Here we give the minimum direct gaps of 11 crystals with the zinc-blende structure. The values come from GLLB-SC calculations in GPAW. We did not relax the structures again. They had been relaxed with PBEsol before. Unlike the other columns, the mean atomic mass follows directly from the formula.

| crystal | mean atomic mass (u) | minimum direct gap (eV) |
|---|---|---|
| AlN | 20 | 6.4 |
| AlP | 29 | 4.7 |
| CuCl | 49 | 2.6 |
| BP | 21 | 4.1 |
| BeSe | 44 | 6.1 |
| BAs | 43 | 3.9 |
| CdTe | 120 | 1.5 |
| ScN | 29 | 4.7 |
| ZnTe | 96 | 2.1 |
| BeS | 21 | 7.5 |
| ZnS | 49 | 3.8 |

Crystals with a higher mean atomic mass mostly have a smaller minimum direct gap. There are exceptions. BP and BeSe are a counterexample. With 44 u against 21 u, BeSe has the higher mean atomic mass. But its minimum direct gap is larger: 6.1 eV, against 4.1 eV for BP. The minimum direct gap is largest for BeS (7.5 eV) and smallest for CdTe (1.5 eV).